Crystals of space group Pnnm that contain phosphorus: formation energy, mean nearest-neighbour distance, lattice parameter b and band gap

Below are the formation energy, mean nearest-neighbour distance, lattice parameter b and band gap of 7 crystals of space group Pnnm that contain phosphorus. Each value was computed with PBE in VASP 6.6.1.

| crystal | formation energy (eV/atom) | mean nearest-neighbour distance (Å) | b (Å) | band gap (eV) |
|---|---|---|---|---|
| NiP2 | -0.39 | 2.219 | 5.4832 | 0.0 |
| FeP2 | -0.56 | 2.241 | 5.6428 | 0.4 |
| RuP2 | -0.63 | 2.285 | 5.9195 | 0.5 |
| OsP2 | -0.54 | 2.289 | 5.9368 | 0.8 |
| P2TeO8 | -1.51 | 1.585 | 7.7568 | 0.0 |
| MoP2O8 | -1.94 | 1.572 | 8.1445 | 1.2 |
| WP2O8 | -2.03 | 1.572 | 8.1509 | 1.7 |

Of the crystals in the table, 3 contain oxygen. Their mean band gap is 1.0 eV, against 0.4 eV for the remaining crystals. There is a general tendency for the lattice parameter b to be larger where the band gap is larger. The tendency does not hold for RuP2 and P2TeO8. The band gap of RuP2, 0.5 eV, is larger than that of P2TeO8, 0.0 eV, but its lattice parameter b, 5.9195 Å, is smaller than the 7.7568 Å of P2TeO8.